Calculated gap between filled and empty levels and maximum atomic spin moment of point defects in crystals that contain sulfur

The 15 point defects in crystals that contain sulfur below are listed with their gap between filled and empty levels and maximum atomic spin moment, computed by LDA in CP2K 2026.2. The atomic positions and cell shapes come from an earlier relaxation with r2SCAN.

```
crystal,crystal structure,defect,gap between filled and empty levels (eV),max. spin moment of an atom (μB)
ScAl2InS6,R3,"Hg-doped, cell of 40 atoms",0.00,0.16
CsFeS2,Immm,"Fe vacancy, cell of 31 atoms",0.04,3.09
Na4SeSO8,F222,"Na interstitial, cell of 29 atoms",0.56,0.29
GeS2,Fdd2,"In-doped, cell of 36 atoms",0.00,0.14
CdS,wurtzite,"Ge-doped, cell of 48 atoms",0.19,1.04
Zn2AlCuS4,I-42m,"Pb-doped, cell of 40 atoms",0.00,0.16
Ga2Ag2Te3S,C2,"Sb-doped, cell of 32 atoms",0.00,0.44
AlCuTeS,I2_12_12_1,"Co-doped, cell of 32 atoms",0.00,0.00
VSO5,P4/n,"O vacancy (1-fold site), cell of 27 atoms",0.20,2.16
MnGa2S4,I-4,"Pb-doped, cell of 35 atoms",0.43,4.63
ZnAg2SnS4,Pmn2_1,"Sb-doped, cell of 32 atoms",0.00,0.47
ZnS,P6_3mc,"Zn vacancy (site 1 of 3), cell of 35 atoms",0.00,0.00
LaGaS2O,Pbcm,"As-doped, cell of 40 atoms",0.22,0.48
MnS,R-3m,"H interstitial, cell of 29 atoms",0.69,4.48
Cu2AgAsS4,I-42m,"S-on-As antisite, cell of 40 atoms",0.00,0.12
```

The table shows a broad positive relation between maximum atomic spin moment and gap between filled and empty levels: a larger maximum atomic spin moment usually accompanies a larger gap between filled and empty levels. An exception is the Fe vacancy in CsFeS2: its maximum atomic spin moment is larger than that of the Na interstitial in Na4SeSO8 (3.09 μB against 0.29 μB), yet its gap between filled and empty levels is smaller (0.04 eV against 0.56 eV).